Calculated values of mean nearest-neighbour distance, density, density of states near the Fermi level and formation energy are given below for 13 crystals of space group P4mm that contain arsenic. All were obtained with PBEsol using VASP.

| crystal | mean nearest-neighbour distance (Å) | density (g/cm³) | DOS within 0.2 eV of the Fermi level (states/eV per atom) | formation energy (eV/atom) |
|---|---|---|---|---|
| TaVSi2As2 | 2.55 | 8.11 | 0.260 | -0.5488 |
| Fe2Cu2AsP | 2.26 | 8.13 | 0.725 | -0.0654 |
| Ba2ZrHfAs4 | 2.69 | 5.87 | 0.068 | -1.0176 |
| AlPt2Ir2As | 2.42 | 15.75 | 0.657 | -0.2045 |
| Ca2In3As3 | 2.97 | 5.82 | 0.283 | -0.4627 |
| Zn2Ni2AsP | 2.35 | 7.49 | 0.427 | -0.1364 |
| Co2Cu2AsP | 2.24 | 8.21 | 0.629 | -0.0907 |
| BaHg2AsP | 2.78 | 7.31 | 0.123 | -0.3135 |
| CsLa2AsC | 2.83 | 4.48 | 0.573 | -0.1548 |
| Li2Fe2AsP | 2.36 | 4.74 | 0.556 | -0.5969 |
| Mn2Au2SbAs | 2.65 | 10.98 | 0.521 | 0.1082 |
| Mn2Cu2BiAs | 2.59 | 8.88 | 0.575 | 0.2377 |
| Cu4SnAs | 2.52 | 8.45 | 0.305 | 0.0082 |

Where the density is higher, the formation energy is, as a rule, higher too. This tendency is not followed by TaVSi2As2 and CsLa2AsC. Although TaVSi2As2 has the higher density (8.11 g/cm³ against 4.48 g/cm³), its formation energy is lower (-0.5488 eV/atom against -0.1548 eV/atom).